**Computed net spin moment per atom and degree of spin polarisation near the Fermi level for crystals of three elements**

Calculated values of the net spin moment per atom and degree of spin polarisation near the Fermi level are reported for 11 crystals of three elements. Elk was used throughout, with PBE as the method.

```
crystal         structure  net moment per atom (μB)  degree of spin polarisation (%)
CoMoSi       half-Heusler                      0.21                            43.36
BaRuO3   cubic perovskite                      0.35                             0.42
Co3SnC              Pm-3m                      0.37                            24.27
LiVS2               P-3m1                      0.50                            96.24
ZrCrF6              Fm-3m                      0.50                           100.00
NiMoSi       half-Heusler                      0.51                            23.68
PdMoSi       half-Heusler                      0.62                            49.57
FeRu2Si           Heusler                      0.96                            53.59
FeRu2Bi           Heusler                      1.10                            54.23
Gd3AlC              Pm-3m                      4.25                            14.84
Gd3AlB              Pm-3m                      4.34                            63.35
```

For the crystals in the table, the net spin moment per atom gives no clear indication of the degree of spin polarisation near the Fermi level. The highest degree of spin polarisation near the Fermi level in the table is found for ZrCrF6 (100.00 %), and the lowest for BaRuO3 (0.42 %).